# Computed distance to the site's neighbours, substitution energy and change in volume per atom across aluminium-doped crystals that contain carbon

For 19 aluminium-doped crystals that contain carbon, the distance to the site's neighbours, substitution energy and change in volume per atom were calculated with PET-OMat-S using UPET, and the table gives the results.

| crystal | crystal structure | defect | mean distance to neighbours (Å) | substitution energy (eV) | change in volume (%) |
|---|---|---|---|---|---|
| Si7C | R3 | Al-doped, cell of 32 atoms | 2.477 | -0.539 | 3.48 |
| Si6Ge5C | Cm | Al-doped, cell of 36 atoms | 2.432 | 0.241 | 0.81 |
| FeSe3C | R-3c | Al-doped, cell of 30 atoms | 2.423 | -3.295 | 1.89 |
| Si2Ge2SnC | P3m1 | Al-doped, cell of 24 atoms | 2.174 | -0.699 | -2.28 |
| Si2GeSnC2 | P3m1 | Al-doped, cell of 24 atoms | 2.147 | -0.902 | 0.65 |
| HfSiC2 | P3m1 | Al-doped, cell of 72 atoms | 2.103 | 0.491 | 0.36 |
| MoSiC2 | P-4m2 | Al-doped, cell of 32 atoms | 2.053 | -1.802 | -0.35 |
| TaSiC2 | P6_3mc | Al-doped, cell of 32 atoms | 2.046 | -0.190 | 1.11 |
| TiSiC2 | R3m | Al-doped, −1% biaxial strain in the (0001) plane, cell of 64 atoms | 2.034 | 0.960 | 0.09 |
| GeC | zinc blende | Al-doped, cell of 32 atoms | 2.017 | -0.202 | 0.32 |
| MoSi2C3 | P3m1 | Al-doped, cell of 48 atoms | 2.004 | 0.606 | 0.63 |
| TiSi4C5 | R3m | Al-doped, cell of 40 atoms | 2.003 | 1.451 | 0.84 |
| Si3SnC4 | P-43m | Al-doped, cell of 32 atoms | 2.003 | -1.444 | -1.78 |
| SiC | zinc blende | Al-doped, cell of 54 atoms | 1.987 | 1.357 | 0.83 |
| SiGe2C | P3m1 | Al-doped, cell of 36 atoms | 1.961 | 0.176 | -0.19 |
| GeSn6C5 | P3m1 | Al-doped, cell of 36 atoms | 1.927 | -1.543 | -1.75 |
| SnC7 | P-43m | Al-doped, cell of 32 atoms | 1.832 | -3.980 | -2.90 |
| SiCO4 | C222_1 | Al-doped, cell of 24 atoms | 1.741 | -3.813 | 14.35 |
| CdCN2 | R-3m | Al-doped, cell of 64 atoms | 1.733 | 2.225 | 1.78 |

Sorting by the substitution energy leaves the change in volume per atom without a clear pattern. Al-doped CdCN2 has the highest substitution energy, 2.225 eV, while Al-doped SnC7 has the lowest, -3.980 eV.

Only neutral defects are considered. Atoms are exchanged with the pure elements in the energies given.